Below are the gap between filled and empty levels and maximum atomic spin moment of 6 point defects in crystals that contain nitrogen. Each value was computed with HSE06@PBE in GPAW 26.7.0. Structural relaxation preceded the calculations and was done with PBE.

| crystal | crystal structure | defect | gap between filled and empty levels (eV) | max. spin moment of an atom (μB) |
|---|---|---|---|---|
| Ca2NF | R-3m | N vacancy, cell of 27 atoms | 1.13 | 0.018 |
| BN | wurtzite | B vacancy, cell of 47 atoms | 1.86 | 0.233 |
| Si3Ge3N8 | C2 | 6.25% O | 1.13 | 0.213 |
| AlN | zinc blende | N interstitial, cell of 55 atoms | 2.39 | 0.241 |
| Si3N4 | I-43d | Si-on-N antisite, cell of 28 atoms | 1.27 | 0.234 |
| GaN | wurtzite | N interstitial, +3.6% biaxial strain in the (0001) plane, cell of 37 atoms | 1.52 | 0.215 |

There is a general tendency for the maximum atomic spin moment to be larger where the gap between filled and empty levels is larger. The B vacancy in BN and the Si-on-N antisite in Si3N4 run against this tendency. Although the gap between filled and empty levels of the B vacancy in BN is larger, 1.86 eV as against 1.27 eV, its maximum atomic spin moment (0.233 μB) is smaller than that of the Si-on-N antisite in Si3N4 (0.234 μB).